**Mean nearest-neighbour distance and density of states near the Fermi level for crystals that contain hafnium**

The following values are calculated, not measured: mean nearest-neighbour distance and density of states near the Fermi level for 14 crystals that contain hafnium, obtained with PBE in VASP. Unlike the other columns, the mean atomic mass is taken from the formula rather than from any calculation.

```
crystal     structure  mean atomic mass (u)  mean nearest-neighbour distance (Å)  DOS within 0.2 eV of the Fermi level (states/eV per atom)
HfVCN          P4/mmm                 63.86                                2.159                                                        0.7
ZrHf2TiN4        Cmmm                 69.01                                2.221                                                        0.4
HfTi2TaSi4       Pmmm                 70.94                                2.627                                                        0.6
HfMoC2            R3m                 74.62                                2.032                                                        0.5
HfTi3            Pmmm                 80.52                                2.883                                                        1.7
Hf2NbN3         P-3m1                 81.98                                2.233                                                        0.3
HfTaMo2Si4       Pmmm                 82.96                                2.594                                                        0.6
ZrHf4PC4          R3m                 88.42                                2.336                                                        0.1
Hf2TaC3        I4/mmm                 95.66                                2.263                                                        0.2
ZrHfSnSe6        P3m1                 95.81                                2.768                                                        0.4
HfWSi            P3m1                130.14                                2.565                                                        0.5
BaHfInSn2        Cmmm                133.61                                3.125                                                        0.7
HfSn2          P6_222                138.64                                3.015                                                        0.4
Hf4CuAu          C2/m                162.41                                2.903                                                        0.5
```

There is a general tendency for the mean nearest-neighbour distance to be larger in crystals whose mean atomic mass is higher, with some departures. An exception is Hf2TaC3: its mean atomic mass (95.66 u) is higher than that of HfTi2TaSi4 (70.94 u), yet its mean nearest-neighbour distance (2.263 Å) is smaller than that of HfTi2TaSi4 (2.627 Å). HfTi3 and Hf2NbN3 have nearly the same mean atomic mass (80.52 u and 81.98 u), but clearly different mean nearest-neighbour distances (2.883 Å and 2.233 Å).